Calculated effective hole mass, mean nearest-neighbour distance and band gap for crystals of space group P-3m1

Below, the effective hole mass, mean nearest-neighbour distance and band gap are listed for 7 crystals of space group P-3m1. These values were obtained from calculations with LAK in VASP. The mean atomic mass is not a result of the calculations but follows directly from the formula.

```
crystal	hole mass (mₑ)	mean nearest-neighbour distance (Å)	mean atomic mass (u)	band gap (eV)
Cs2NaI3	1.4	3.61	111.58	4.03
La2SO2	1.7	2.57	68.38	3.52
Y2SeO2	0.7	2.44	57.76	2.80
Ce2HfO6	2.0	2.26	61.64	1.82
Sc2GaN3	0.8	2.21	33.61	1.43
CaAl2C2	0.5	2.19	23.61	1.34
BaMg2Sb2	0.3	3.05	85.89	1.29
```

The effective hole mass ranges from 0.3 mₑ for BaMg2Sb2 to 2.0 mₑ for Ce2HfO6. Where the effective hole mass is larger, the band gap is mostly larger too. This does not hold for Ce2HfO6 and Cs2NaI3. The effective hole mass of Ce2HfO6 is larger (2.0 mₑ against 1.4 mₑ), but its band gap is smaller, at 1.82 eV against 4.03 eV. A mean effective hole mass of 1.5 mₑ is found for the 3 crystals that contain oxygen, compared with 0.8 mₑ for the rest.